**Worked example: distance to the site's neighbours and maximum atomic spin moment of point defects in crystals that contain manganese**

In this exercise we work with 11 point defects in crystals that contain manganese, whose distance to the site's neighbours and maximum atomic spin moment were computed at the LDA level in VASP.

```
crystal    crystal structure                      defect  mean distance to neighbours (Å)  max. spin moment of an atom (μB)
BaMnGe                P4/nmm                    12.5% Ca                             2.98                              2.08
MnBi               NiAs type                    6.25% Sb                             2.67                              2.95
Mn2AlAg               P4/mmm                    12.5% Cu                             2.66                              2.73
MnRu2Sb              Heusler  Co-doped, cell of 32 atoms                             2.63                              3.28
TaMnAlRu               F-43m                      25% Cu                             2.63                              0.00
HfMnCoNi               F-43m                    12.5% Fe                             2.55                              2.93
TiMnIn2O6              P-6m2  Pb-doped, cell of 30 atoms                             2.49                              3.21
MnTe2                   Pa-3  As-doped, cell of 24 atoms                             2.48                              1.61
MnCo2Si              Heusler                      25% Fe                             2.38                              2.64
HfTiMn2O6                 R3  Nb-doped, cell of 40 atoms                             2.03                              3.95
Sr2TiMnO6              Fm-3m   F-doped, cell of 40 atoms                             2.00                              2.39
```

No clear connection between distance to the site's neighbours and maximum atomic spin moment can be read from these values. Averaged over the 3 crystals that contain oxygen, the maximum atomic spin moment comes to 3.18 μB, compared with 2.28 μB for the rest.

For Mn2AlAg with 12.5% Cu the distance to the site's neighbours is 2.66 Å, for TaMnAlRu with 25% Cu it is 2.63 Å, nearly equal. Their maximum atomic spin moment, however, is 2.73 μB and 0.00 μB respectively. Of all entries, Nb-doped HfTiMn2O6 shows the largest maximum atomic spin moment (3.95 μB), while TaMnAlRu with 25% Cu shows the smallest (0.00 μB).